### Calculated maximum lasting d-shell moment and quasiparticle mass enhancement of crystals that contain gold

The following table gathers calculated maximum lasting d-shell moment and quasiparticle mass enhancement for 9 crystals that contain gold. The calculations were performed in w2dynamics 1.1.5 on the bands of Quantum ESPRESSO 7.5 at the PBEsol+DMFT level. Structural relaxation had been carried out in advance with r2SCAN. The calculations assume a paramagnet at 600 K.

| crystal | structure | max. lasting moment of a d shell (μB) | mass enhancement |
|---|---|---|---|
| In7Au4Pd | P-43m | 0.010 | 1.00 |
| InAu2Pd | P4/mmm | 0.013 | 1.01 |
| VAu3O4 | I-42m | 0.025 | 1.00 |
| AuPd | CsCl type | 0.042 | 1.05 |
| InNi2Au | P4/mmm | 0.089 | 1.47 |
| AuPd3 | I4/mmm | 0.116 | 1.20 |
| AuPd3 | Cmmm | 0.123 | 1.21 |
| InNiAu2 | I-4m2 | 0.152 | 1.55 |
| AuRh3 | Cu3Au type | 0.273 | 1.33 |

No crystal in the table exceeds AuRh3 in maximum lasting d-shell moment (0.273 μB), and none falls below In7Au4Pd (0.010 μB). There is a general tendency for the maximum lasting d-shell moment to be larger in those crystals whose quasiparticle mass enhancement is larger.

Compare InNi2Au with AuPd3 (Cmmm). With 1.47 against 1.21, InNi2Au has a larger quasiparticle mass enhancement, yet its maximum lasting d-shell moment of 0.089 μB is smaller than the 0.123 μB of AuPd3 (Cmmm). Averaged over the 5 crystals that contain palladium, the maximum lasting d-shell moment is 0.061 μB, compared with 0.135 μB for the others.